# Surface energy and mean nearest-neighbour distance of films with (11-20) faces: calculated values

Below are the surface energy and mean nearest-neighbour distance of 8 films with (11-20) faces, all calculated with PET-OMAD-S using UPET 0.3.1.

| crystal | crystal structure | film | surface energy (J/m²) | mean nearest-neighbour distance (Å) |
|---|---|---|---|---|
| Sn2TeSe(11-20) | R-3m | 8.6 Å | 0.298 | 2.83 |
| TiAl(11-20) | WC type | 8.5 Å | 1.660 | 2.69 |
| CuAuSn2(11-20) | P312 | 7.3 Å | 0.735 | 2.60 |
| GaAlAs2(11-20) | R3m | 16.1 Å | 0.713 | 2.44 |
| Zn2CdSe3(11-20) | P3m1 | 6.1 Å | 0.373 | 2.43 |
| S(11-20) | Pm-3m | 8.9 Å | 0.235 | 2.36 |
| ZnS(11-20) | wurtzite | 3.8 Å | 0.400 | 2.24 |
| Al2TeC(11-20) | R3m | 3.6 Å | 0.535 | 2.07 |

At the top of the mean nearest-neighbour distance range is Sn2TeSe(11-20) with 2.83 Å, and at the bottom is Al2TeC(11-20) with 2.07 Å. In this table, the mean nearest-neighbour distance and the surface energy show no clear relation.